# Films that contain cadmium: mean nearest-neighbour distance and surface energy

For 10 films that contain cadmium, the mean nearest-neighbour distance and surface energy were computed at the SevenNet-0+D3(BJ) level with SevenNet. The results are collected in the table.

<table>
<tr><th>crystal</th><th>crystal structure</th><th>film</th><th>mean nearest-neighbour distance (Å)</th><th>surface energy (J/m²)</th></tr>
<tr><td>CdTe(10-10)</td><td>wurtzite</td><td>4.0 Å</td><td>2.78</td><td>0.28</td></tr>
<tr><td>ZnCdTe2(11-20)</td><td>P3m1</td><td>8.8 Å</td><td>2.67</td><td>0.32</td></tr>
<tr><td>HgCdSe2(11-20)</td><td>P3m1</td><td>6.6 Å</td><td>2.62</td><td>0.34</td></tr>
<tr><td>CdSe(110)</td><td>zinc blende</td><td>8.6 Å</td><td>2.62</td><td>0.45</td></tr>
<tr><td>ZnCdTeSe(11-20)</td><td>R3m</td><td>8.8 Å</td><td>2.53</td><td>0.42</td></tr>
<tr><td>ZnCdSe2(11-20)</td><td>P3m1</td><td>4.1 Å</td><td>2.45</td><td>0.39</td></tr>
<tr><td>MgCdS2(11-20)</td><td>R3m</td><td>8.1 Å</td><td>2.43</td><td>0.70</td></tr>
<tr><td>Mg2ZnCdS4(11-20)</td><td>P3m1</td><td>10.1 Å</td><td>2.38</td><td>0.71</td></tr>
<tr><td>CdZnS2(11-20)</td><td>P3m1</td><td>3.9 Å</td><td>2.33</td><td>0.48</td></tr>
<tr><td>AlInCdO4(11-20)</td><td>R3m</td><td>8.4 Å</td><td>1.98</td><td>1.00</td></tr>
</table>

Of all entries, the surface energy is highest for AlInCdO4(11-20) (1.00 J/m²) and lowest for CdTe(10-10) (0.28 J/m²). Where the mean nearest-neighbour distance is larger, the surface energy is, as a rule, lower.

Against this trend, the surface energy of CdSe(110) (0.45 J/m²) is higher than that of ZnCdSe2(11-20) (0.39 J/m²), even though the mean nearest-neighbour distance of CdSe(110) (2.62 Å) is larger than that of ZnCdSe2(11-20) (2.45 Å). For the 3 crystals that contain tellurium, the surface energy averages 0.34 J/m², whereas the remaining crystals average 0.58 J/m².